# Results for point defects in crystals that contain silicon: distance to the site's neighbours and change in volume per atom

The distance to the site's neighbours and change in volume per atom in this table rest on calculations with MACE-MPA-0 in MACE 0.3.16 and cover 7 point defects in crystals that contain silicon.

```
crystal     crystal structure                                                            defect  mean distance to neighbours (Å)  change in volume (%)
Si4GeSn2C5               P3m1                                                            25% Bi                             2.31                15.603
Si2Ge                      Cm                                                          12.5% Mg                             2.61                 4.662
Ti4AlSi3               I4/mmm                                                            25% Ta                             2.76                 1.677
CoMoSi           half-Heusler                                        Al-doped, cell of 24 atoms                             2.52                 1.554
SiO2                   rutile  F-doped, +1% biaxial strain in the (001) plane, cell of 24 atoms                             1.97                 1.296
Si3GeO8                  Cmmm                                        Al-doped, cell of 24 atoms                             1.89                 1.094
Si3GeSn2C4                R3m                                         B-doped, cell of 30 atoms                             1.91                 0.139
```

No crystal here exceeds Ti4AlSi3 with 25% Ta in distance to the site's neighbours (2.76 Å), and none falls below Al-doped Si3GeO8 (1.89 Å). In most pairs of crystals, the one with the larger change in volume per atom also has the larger distance to the site's neighbours. One exception involves Si4GeSn2C5 with 25% Bi and Ti4AlSi3 with 25% Ta. The change in volume per atom of Si4GeSn2C5 with 25% Bi (15.603 %) exceeds that of Ti4AlSi3 with 25% Ta (1.677 %), while its distance to the site's neighbours (2.31 Å) is smaller than that of Ti4AlSi3 with 25% Ta (2.76 Å).